### Point defects in crystals that contain germanium: change in volume per atom and distance to the site's neighbours

Using SevenNet with SevenNet-l3i5, the change in volume per atom and distance to the site's neighbours were calculated for 12 point defects in crystals that contain germanium. The table shows the results.

| crystal | crystal structure | defect | change in volume (%) | mean distance to neighbours (Å) |
|---|---|---|---|---|
| GeNi2O4 | spinel | B-doped, cell of 28 atoms | -6.394 | 1.54 |
| Si3Ge3N8 | Imm2 | B-doped, cell of 28 atoms | -2.102 | 1.75 |
| Si5GeN8 | I-4 | C-doped, cell of 28 atoms | 1.121 | 1.81 |
| Si3GeO8 | C2 | Ga-doped, cell of 24 atoms | 5.393 | 1.82 |
| Si2GeSnO8 | Pm | 12.5% N | 1.982 | 1.83 |
| Hf5GeN8 | Pm | 12.5% C | 1.083 | 2.09 |
| Si3Ge2SnN8 | Pm | Bi-doped, cell of 28 atoms | 6.030 | 2.15 |
| Mg2GeSnO6 | R3 | In-doped, cell of 40 atoms | 0.677 | 2.20 |
| BeCdGe2As4 | I-4 | Si-doped, cell of 40 atoms | -0.522 | 2.42 |
| SiGe3 | P3m1 | Ga-doped, cell of 32 atoms | 0.645 | 2.47 |
| Si2GeSn | P3m1 | Pb-doped, cell of 36 atoms | 0.701 | 2.68 |
| Ta2W3Si8Ge2 | Fmm2 | 16.7% Ga | -0.125 | 2.69 |

In this table, no clear link between the distance to the site's neighbours and the change in volume per atom can be seen. Looking at the change in volume per atom column, the largest value belongs to Bi-doped Si3Ge2SnN8 (6.030 %) and the smallest to B-doped GeNi2O4 (-6.394 %). A mean change in volume per atom of 1.706 % is found for the 8 crystals that contain silicon, and one of -1.289 % for the others.